The calculations covered 8 films that contain oxygen. They were done in the unnamed plane-wave code with r2SCANh. The table records the electron affinity, ionisation energy and band gap for each. The geometries came from an earlier relaxation with PBEsol.

```
crystal         crystal structure    film  electron affinity (eV)  ionisation energy (eV)  band gap (eV)
La3YO6(11-20)                P3m1   7.7 Å                     0.8                     4.7            3.9
GaInO3(100)                  C2/m  12.7 Å                     4.2                     7.5            3.3
Mg3ZnO4(110)               P4/mmm  10.6 Å                     1.6                     5.5            3.9
Cs2CuAuO2(010)               C2/m   8.7 Å                     1.2                     2.9            1.7
VTlO3(010)                   Pbcm  11.0 Å                     3.9                     7.6            3.7
InCuO2(11-20)                R-3m   8.3 Å                     3.7                     4.9            1.2
HfSiO4(010)                  Cmmm   9.8 Å                     5.2                     7.7            2.5
HfCdO3(11-20)                 R3c   5.5 Å                     3.3                     6.7            3.4
```

The electron affinity was largest for HfSiO4(010) (5.2 eV) and smallest for La3YO6(11-20) (0.8 eV). We saw a tendency in the table. Where the electron affinity was larger, the ionisation energy was mostly higher too. An exception appeared with GaInO3(100). Its electron affinity of 4.2 eV exceeded the 3.9 eV of VTlO3(010). Its ionisation energy of 7.5 eV was nonetheless lower than that of VTlO3(010), which was 7.6 eV.